Computed band gaps of crystals that contain oxygen

The following 13 crystals that contain oxygen were calculated with LDA in Quantum ESPRESSO, and the table reports their band gaps. The crystal structures used here had previously been relaxed with PBEsol. Of the quantities listed, the mean atomic mass is the one determined by the formula and not by the calculations.

```
crystal                    mean atomic mass (u)  band gap (eV)
Cr2CoNiO8 (C2/m)                           29.1           0.00
NbVO4 (I-4m2)                              34.6           0.00
Cs2SiPbO4 (P-3m1)                          70.6           0.00
InAuO (Cmme)                              109.3           0.00
TiVO4 (Pmn2_1)                             27.1           0.00
TiWO4 (I-4m2)                              49.3           0.00
W2MoO9 (P-3m1)                             50.6           0.28
BaSnO3 (cubic perovskite)                  60.8           0.74
WO3 (P4/ncc)                               58.0           1.00
HfSn3O8 (P-4m2)                            55.2           1.31
Pb2SeSO6 (Pm)                              62.1           2.85
MgScGaO4 (Imma)                            29.0           3.33
BaSrZr2O6 (Imm2)                           50.3           3.47
```

With mean atomic masses of 29.1 u and 29.0 u, Cr2CoNiO8 and MgScGaO4 are nearly alike in this respect, but their band gaps, 0.00 eV and 3.33 eV, are clearly apart. Within this table, knowing the mean atomic mass of a crystal gives little indication of its band gap. Calculations with LDA usually underestimate band gaps relative to measurement.